Below are the density of states near the Fermi level and work function of 10 films with (111) faces. None of these numbers are measured. They come from PW91 calculations done in PySCF 2.15.1. For the structures themselves, a relaxation with PBEsol was done first, and these calculations start from it.

\begin{tabular}{lrrrr}
\hline
crystal & crystal structure & film & DOS within 0.2 eV of the Fermi level (states/eV per atom) & work function (eV) \\
\hline
Au(111) & fcc & 7.1 Å & 0.307 & 5.19 \\
ZrTa(111) & – & 10 Å, Ta at the surface & 1.728 & 4.73 \\
Ag2Au3(111) & – & 12 Å, Ag at the surface & 0.281 & 4.60 \\
Pd(111) & fcc & 13.4 Å & 2.071 & 5.35 \\
Rh(111) & fcc & 10.9 Å & 1.536 & 5.33 \\
LaTl3(111) & Cu3Au type & 11.1 Å & 0.691 & 3.48 \\
Ag3Pt(111) & Cu3Au type & 9.3 Å & 0.275 & 4.83 \\
ZrHf(111) & – & 10 Å, Hf at the surface & 1.537 & 4.42 \\
ZrTi(111) & – & 10 Å, Ti at the surface & 1.538 & 3.89 \\
Zr(111) & – & 10 Å, Zr at the surface & 1.520 & 4.48 \\
\hline
\end{tabular}

Of all the entries, Pd(111) comes out with the highest density of states near the Fermi level (2.071 states/eV per atom) and Ag3Pt(111) with the lowest (0.275 states/eV per atom). In this table there is no clear relation between the density of states near the Fermi level and the work function. If you take only the 4 crystals that contain zirconium, their mean density of states near the Fermi level is 1.581 states/eV per atom. For the others it is 0.860 states/eV per atom.